Crystals of space group P-6m2 and their calculated minimum direct gap and effective hole mass

The minimum direct gap and effective hole mass of 7 crystals of space group P-6m2 were calculated with GLLB-SC, using GPAW, and are collected in the table. Before these calculations, all structures were relaxed with rev-vdW-DF2. Mean atomic masses were determined from the formulas and are not computed results.

| crystal | mean atomic mass (u) | minimum direct gap (eV) | hole mass (mₑ) |
|---|---|---|---|
| WMoS4 | 68.0 | 1.8 | 0.8 |
| W3MoTe8 | 139.0 | 1.2 | 0.5 |
| WMoTe2Se2 | 115.5 | 1.0 | 0.8 |
| WMoSe4 | 99.3 | 1.6 | 1.0 |
| SnPb3Br8 | 115.0 | 4.2 | 2.1 |
| B2PN | 16.7 | 0.7 | 0.1 |
| ZnSnS2 | 62.1 | 1.4 | 0.5 |

The smallest minimum direct gap in the table is that of B2PN (0.7 eV), and the largest minimum direct gap is that of SnPb3Br8 (4.2 eV). A larger effective hole mass generally goes with a larger minimum direct gap in this set. WMoTe2Se2 and ZnSnS2 run counter to this trend. The effective hole mass is 0.8 mₑ for WMoTe2Se2 and 0.5 mₑ for ZnSnS2, whereas the minimum direct gap is 1.0 eV and 1.4 eV, so that the minimum direct gap of WMoTe2Se2 is smaller despite its larger effective hole mass.